## Crystals of space group Amm2 that contain boron: formation energy, lattice parameter c, volume per atom and density

The entries in the table are the formation energy, lattice parameter c, volume per atom and density of 13 crystals of space group Amm2 that contain boron, computed with SevenNet-l3i5 in SevenNet.

```
crystal	formation energy (eV/atom)	c (Å)	volume per atom (Å³)	density (g/cm³)
TiV3Mn4B4	-0.5274	7.049	9.7	6.6
Ti3VMn4B4	-0.4807	7.093	10.0	6.4
CoNiB2	-0.3116	7.232	7.9	7.3
FeCoB2	-0.4027	7.414	7.9	7.2
MnCoB2	-0.4001	7.423	7.9	7.1
Fe2WB3	-0.3763	7.970	8.9	10.2
Rh3OsB8	-0.2662	7.975	9.3	8.8
CrWB2	-0.4738	8.215	9.5	11.2
TaNbB2	-0.8019	8.744	11.5	10.7
Na3Ta2NbB2O12	-2.5141	8.794	13.1	4.7
K3Ta2NbB2O12	-2.5897	8.908	13.6	4.8
Ta2NbTl3B2O12	-2.2576	8.982	13.9	7.6
B4BiP3	0.0142	9.641	13.7	5.2
```

The lattice parameter c and the volume per atom go roughly hand in hand: a larger lattice parameter c usually comes with a larger volume per atom. The trend does not hold for MnCoB2 and TiV3Mn4B4. With 7.423 Å, MnCoB2 has the larger lattice parameter c (against 7.049 Å for TiV3Mn4B4), but its volume per atom is smaller: 7.9 Å³ against 9.7 Å³. The lattice parameter c ranges from 7.049 Å for TiV3Mn4B4 to 9.641 Å for B4BiP3.